**Crystals of space group Cmm2 that contain oxygen compared by density, minimum direct gap and mean nearest-neighbour distance**

With SCAN in VASP, we calculate the density, minimum direct gap and mean nearest-neighbour distance of 6 crystals of space group Cmm2 that contain oxygen and list them below. Unlike the other columns, the mean atomic mass is not a calculated result but follows from the formula.

```
crystal      density (g/cm³)  mean atomic mass (u)  minimum direct gap (eV)  mean nearest-neighbour distance (Å)
Mg2TaSb3O12            6.475                 43.71                     2.59                               1.9842
Nb2MoO8                4.371                 37.25                     2.05                               1.8547
Ta2MoO8                6.419                 53.26                     1.91                               1.8550
Mg2Sb3AsO12            5.878                 37.82                     1.71                               1.9319
V2MoO8                 3.823                 29.62                     1.54                               1.7306
Mg2BiSb3O12            6.528                 45.27                     1.01                               1.9951
```

We find the largest mean nearest-neighbour distance for Mg2BiSb3O12, at 1.9951 Å, and the smallest mean nearest-neighbour distance for V2MoO8, at 1.7306 Å. Crystals with a larger mean nearest-neighbour distance mostly have a higher density as well. The tendency fails for Mg2Sb3AsO12 against Ta2MoO8: the mean nearest-neighbour distance of Mg2Sb3AsO12 is larger (1.9319 Å versus 1.8550 Å), and still its density is lower (5.878 g/cm³ versus 6.419 g/cm³). Nb2MoO8 and Ta2MoO8 have nearly the same mean nearest-neighbour distance, 1.8547 Å and 1.8550 Å, yet their density differs clearly: 4.371 g/cm³ against 6.419 g/cm³. Keep in mind that calculations like these do not reveal whether the crystals can all be made. Some of them exist only on paper.